## Table of change in volume per atom and density of states near the Fermi level for point defects in crystals that contain tin

For 12 point defects in crystals that contain tin, the change in volume per atom and density of states near the Fermi level were calculated with PBEsol in VASP and are given below.

```
crystal     crystal structure                                                               defect  change in volume (%)  DOS within 0.4 eV of the Fermi level (states/eV per atom)
Mg2CdSnSe4             P4/mmm                                           In-doped, cell of 32 atoms                 0.541                                                       0.11
Zr2Hf3Sn                 Pmm2                                                               25% Pb                 0.474                                                       0.94
NiAg2Sn                P4/nmm                                                               25% Cd                 2.875                                                       0.41
CuAu2Sn3             P6_3/mcm                                                               25% Ag                 1.616                                                       0.36
Cu3Sn                    Pmmn                                                             4.17% Ag                 1.432                                                       0.26
Cu3AuSn4                 Cmce                                                             12.5% In                -0.661                                                       0.30
Si5GeSn2                  R3m                                           Al-doped, cell of 32 atoms                 0.586                                                       0.14
Si4SnC                   P3m1  O-doped, −1.6% biaxial strain in the (0001) plane, cell of 24 atoms                -0.815                                                       0.23
ScSn3                P6_3/mmc                                                               25% Lu                 0.864                                                       0.54
K2Mg5Sn3               I4/mmm                                                               20% Au                -1.863                                                       0.40
Hf2SnC               P6_3/mmc                                                                25% N                -1.014                                                       0.36
CdSnAs2                  R-3m                                           Zn-doped, cell of 28 atoms                -1.288                                                       0.51
```

In the table, K2Mg5Sn3 with 20% Au has the smallest change in volume per atom, -1.863 %, and NiAg2Sn with 25% Cd the largest, 2.875 %. In this set, knowing the density of states near the Fermi level gives no useful indication of the change in volume per atom.